Crystals of four elements: net spin moment per atom and degree of spin polarisation near the Fermi level

Below are the net spin moment per atom and degree of spin polarisation near the Fermi level of 15 crystals of four elements. They come from vdW-DF-C09 calculations in SIESTA 5.4.2. All geometries had been optimized with PBEsol before this work. The mean atomic mass comes from the chemical formula, not from the calculations.

| crystal | structure | mean atomic mass (u) | net moment per atom (μB) | degree of spin polarisation (%) |
|---|---|---|---|---|
| RbKCr2O3 | R-3m | 40 | 0.96 | 56 |
| FeRuSb2O6 | R3 | 50 | 0.38 | 29 |
| La2TiCoO6 | Fm-3m | 48 | 0.10 | 99 |
| RbKCo2O3 | R-3m | 41 | 0.36 | 22 |
| ZrVSiC | R3m | 46 | 0.07 | 0 |
| TiNbCrN3 | P3m1 | 39 | 0.37 | 10 |
| FeRuAs2O6 | R3m | 40 | 0.53 | 19 |
| FeCo3Ni3Pt | P-4m2 | 75 | 1.22 | 59 |
| MnCoPdPt | P4mm | 104 | 1.59 | 60 |
| ZnCuSn2O6 | R3 | 46 | 0.10 | 100 |
| HfVSiC | R3m | 67 | 0.10 | 0 |
| MgCdCo2O4 | R3m | 40 | 0.73 | 76 |
| La2ScFeO6 | P4/mmm | 47 | 0.24 | 78 |
| NbCrSi3C5 | P3m1 | 29 | 0.14 | 19 |
| Ba2NbFeO6 | P4/mmm | 52 | 0.39 | 44 |

MnCoPdPt has the largest net spin moment per atom, 1.59 μB. ZrVSiC has the smallest net spin moment per atom, 0.07 μB. Net spin moment per atom and degree of spin polarisation near the Fermi level vary without a clear pattern across the table. The mean net spin moment per atom is 0.10 μB among the 3 crystals that contain silicon and 0.58 μB among the remaining ones.